### Crystals of space group Pnma that contain germanium: density, mean nearest-neighbour distance and band gap

Here you will find calculated values of the density, mean nearest-neighbour distance and band gap for 6 crystals of space group Pnma that contain germanium. The calculations were done with LDA in CP2K. The mean atomic mass depends only on the formula and is listed for reference, not as a calculated result.

\begin{tabular}{lrrrr}
\hline
crystal & mean atomic mass (u) & density (g/cm³) & mean nearest-neighbour distance (Å) & band gap (eV) \\
\hline
Ca3GeS & 45.0 & 2.82 & 2.758 & 0.59 \\
GeS & 52.3 & 4.55 & 2.420 & 0.76 \\
MgGeO3 & 29.0 & 5.34 & 1.906 & 3.30 \\
LaGe & 105.8 & 6.85 & 2.884 & 0.00 \\
ZrGe & 81.9 & 7.61 & 2.655 & 0.00 \\
NiGe & 65.7 & 8.61 & 2.286 & 0.00 \\
\hline
\end{tabular}

Looking at the mean atomic mass and the band gap side by side, one tends to fall as the other rises. Compare GeS with Ca3GeS. Although GeS has the higher mean atomic mass (52.3 u, against 45.0 u for Ca3GeS), its band gap of 0.76 eV is larger than the 0.59 eV of Ca3GeS. It is common for LDA to give band gaps that are smaller than those found in measurements.